# Worked example: the band gaps of crystals that contain oxygen

Here we look at 12 crystals that contain oxygen. Their band gaps, as listed below, are results of calculations with PBE, performed in GPAW 26.7.0. All structures had been relaxed beforehand, using r2SCAN. The mean atomic mass given in the table is not a result of the calculations. It follows directly from the chemical formula.

\begin{tabular}{lrr}
\hline
crystal & band gap (eV) & mean atomic mass (u) \\
\hline
ZrHfSnO6 (P3m1) & 2.8 & 53.82 \\
ZrHf2O6 (P-3m1) & 3.5 & 60.47 \\
Nb3RuO8 (Immm) & 0.0 & 42.32 \\
K2ZrWO6 (P4/mmm) & 0.0 & 44.93 \\
Ba3ZrTi2O9 (Cmm2) & 2.2 & 49.53 \\
ReWO6 (Cmmm) & 0.0 & 58.26 \\
Sr2NbAlO6 (P4/mmm) & 0.5 & 39.11 \\
NaCo2AgO4 (C2/m) & 0.5 & 39.09 \\
SrCaTi2O6 (P4mm) & 1.9 & 31.94 \\
Na2Co4CuAgO8 (P-1) & 0.6 & 36.32 \\
SiSn3O8 (C2/m) & 1.4 & 42.68 \\
HfNiO3 (R3c) & 1.4 & 57.04 \\
\hline
\end{tabular}

For the crystals listed, band gap and mean atomic mass appear to be unrelated.

One should keep in mind that PBE usually underestimates band gaps compared with measurement. These results do not settle whether each crystal can be made in practice. Some of the crystals considered here exist only on paper.